## Computed minimum direct gaps of crystals of three elements

Below are the minimum direct gaps of 7 crystals of three elements. These were computed, not measured. We used revTPSS as run in VASP. Before these calculations, the structures were relaxed with r2SCAN. We did not calculate the mean atomic mass. We read it off the chemical formula.

| crystal | structure | minimum direct gap (eV) | mean atomic mass (u) |
|---|---|---|---|
| WMoO6 | Cmmm | 0.230 | 47.0 |
| Zn5TeSe4 | I-4m2 | 1.226 | 77.0 |
| GeSnO4 | P-42_1m | 1.237 | 42.6 |
| LiBC | P6_3/mmc | 1.428 | 9.9 |
| AlIn3O6 | R3 | 1.906 | 46.7 |
| Mg5ZnO6 | P4/mmm | 3.818 | 23.6 |
| Sr6ZrO8 | Fm-3m | 3.967 | 49.7 |

The minimum direct gap was largest for Sr6ZrO8 (3.967 eV) and smallest for WMoO6 (0.230 eV). We looked for a link between mean atomic mass and minimum direct gap. The table showed none that was clear. A similar mean atomic mass did not mean a similar minimum direct gap. WMoO6 and AlIn3O6 had mean atomic mass values of 47.0 u and 46.7 u, but minimum direct gap values of 0.230 eV and 1.906 eV.